**Computed minimum direct gaps of selected crystals that contain phosphorus**

The table below lists the minimum direct gaps of 6 crystals that contain phosphorus, as calculated with r2SCAN+D3(BJ) in GPAW 26.7.0. The crystal structures had been relaxed with PBE before these calculations were performed. The column giving the mean atomic mass follows from the formula and therefore carries no computational uncertainty.

```
crystal    structure  mean atomic mass (u)  minimum direct gap (eV)
Si3P4           P6_3                 29.74                     0.87
Ga6As5P           Cm                 68.66                     0.89
Ga3Sb2P        I-4m2                 80.61                     0.29
AlP      zinc blende                 28.98                     3.77
ZnGeP2         I-42d                 49.99                     1.61
AlGa3P4         Amm2                 45.01                     1.99
```

The largest minimum direct gap in the table belongs to AlP (3.77 eV), the smallest to Ga3Sb2P (0.29 eV). A tendency can be seen for the mean atomic mass to be lower in those crystals whose minimum direct gap is larger. An exception is ZnGeP2 compared with Si3P4: its minimum direct gap is larger, 1.61 eV against 0.87 eV, yet its mean atomic mass, 49.99 u, is higher than the 29.74 u of Si3P4.